Below are gap between filled and empty levels and defect formation energy of 6 point defects in crystals that contain rhodium, calculated with r2SCAN using VASP.

```
crystal     crystal structure                               defect  gap between filled and empty levels (eV)  defect formation energy (eV)
Na2LiRh3O6               C2/m  Rh-on-Na antisite, cell of 36 atoms                                     0.997                          4.84
MnRh2O4                spinel  Rh-on-Mn antisite, cell of 28 atoms                                     0.785                          3.87
MgRh2O4                spinel          O vacancy, cell of 27 atoms                                     1.161                          3.57
RhSi                    P2_13         Si vacancy, cell of 31 atoms                                     0.000                          1.91
Rh2O3                    R-3c          O vacancy, cell of 39 atoms                                     0.461                          1.73
CeRhAs                   Pnma  As-on-Rh antisite, cell of 24 atoms                                     0.038                          1.64
```

The gap between filled and empty levels is largest for the O vacancy in MgRh2O4 and smallest for the Si vacancy in RhSi, at 1.161 eV and 0.000 eV respectively. As a rule, the entries with a higher defect formation energy are also those with a larger gap between filled and empty levels. Compare the Rh-on-Na antisite in Na2LiRh3O6 with the O vacancy in MgRh2O4. The Rh-on-Na antisite in Na2LiRh3O6 has the higher defect formation energy, 4.84 eV against 3.57 eV, and still its gap between filled and empty levels of 0.997 eV is smaller than the 1.161 eV of the O vacancy in MgRh2O4. All defects are neutral. Their energies refer to atoms exchanged with the pure elements.